## Table of electron affinity and ionisation energy for films with (010) faces that contain antimony

For 8 films with (010) faces that contain antimony, the electron affinity and ionisation energy were calculated with HSEsol, using VASP, and are collected in the table. The geometries used here were obtained from an earlier relaxation with PBE.

```
crystal,crystal structure,film,electron affinity (eV),ionisation energy (eV)
Sn2Sb2Se5(010),Cm,5.9 Å,3.583,5.368
Al3InSb2P2(010),Cm,6.3 Å,4.762,5.669
BiSb(010),P2_1/m,6.7 Å,4.358,4.810
Sb2Te2Se(010),Cm,8.4 Å,3.988,5.380
GeSnSb2Te5(010),Cm,6.2 Å,3.928,4.860
GaInSbAs(010),Pmm2,11.0 Å,4.122,4.850
Al5SbAs3P(010),Imm2,8.2 Å,4.064,5.497
BiSb3Te3Se3(010),Cm,8.3 Å,3.976,5.399
```

At the top of the range in electron affinity stands Al3InSb2P2(010) with 4.762 eV. At the bottom stands Sn2Sb2Se5(010) with 3.583 eV. Across the table, the ionisation energy shows no clear dependence on the electron affinity. The mean electron affinity is 3.849 eV for the 3 crystals that contain selenium and 4.247 eV for all others.